Computed minimum direct gap, mean nearest-neighbour distance and ionisation energy for a set of films with (010) faces

For 11 films with (010) faces, we report the minimum direct gap, mean nearest-neighbour distance and ionisation energy as obtained from calculations with PBE, run in Quantum ESPRESSO 7.5.

| crystal | crystal structure | film | minimum direct gap (eV) | mean nearest-neighbour distance (Å) | ionisation energy (eV) |
|---|---|---|---|---|---|
| TiO2(010) | Pnma | 3.8 Å | 3.61 | 1.820 | 7.8 |
| Li2TaNbO6(010) | Amm2 | 10.0 Å | 3.00 | 1.896 | 7.5 |
| Al2InAsP2(010) | – | 12 Å, As at the surface | 1.73 | 2.405 | 5.3 |
| AlIn2As2P(010) | Cm | 4.2 Å | 1.84 | 2.441 | 5.4 |
| HfTiO4(010) | Pc | 5.0 Å | 3.39 | 1.917 | 7.7 |
| Y2ScNbO7(010) | Cm | 4.8 Å | 3.19 | 1.949 | 5.0 |
| Sc2GeTe3Se(010) | Imm2 | 5.9 Å | 1.00 | 2.718 | 4.7 |
| Al2GaInP4(010) | Cm | 7.9 Å | 1.67 | 2.377 | 5.6 |
| RbKLa2Te4(010) | C2/m | 7.1 Å | 1.28 | 3.243 | 4.1 |
| Ga5AsP4(010) | Cm | 5.9 Å | 0.82 | 2.376 | 5.3 |
| YTaO4(010) | P2/c | 5.5 Å | 4.70 | 1.947 | 7.6 |

Among the crystals listed, the largest mean nearest-neighbour distance belongs to RbKLa2Te4(010) (3.243 Å) and the smallest mean nearest-neighbour distance to TiO2(010) (1.820 Å). In general, the mean nearest-neighbour distance runs against the ionisation energy: where the ionisation energy is higher, the mean nearest-neighbour distance is usually smaller. Set against Y2ScNbO7(010), AlIn2As2P(010) breaks the pattern: with 5.4 eV its ionisation energy is higher than the 5.0 eV of Y2ScNbO7(010), but with 2.441 Å its mean nearest-neighbour distance is larger than the 1.949 Å of Y2ScNbO7(010).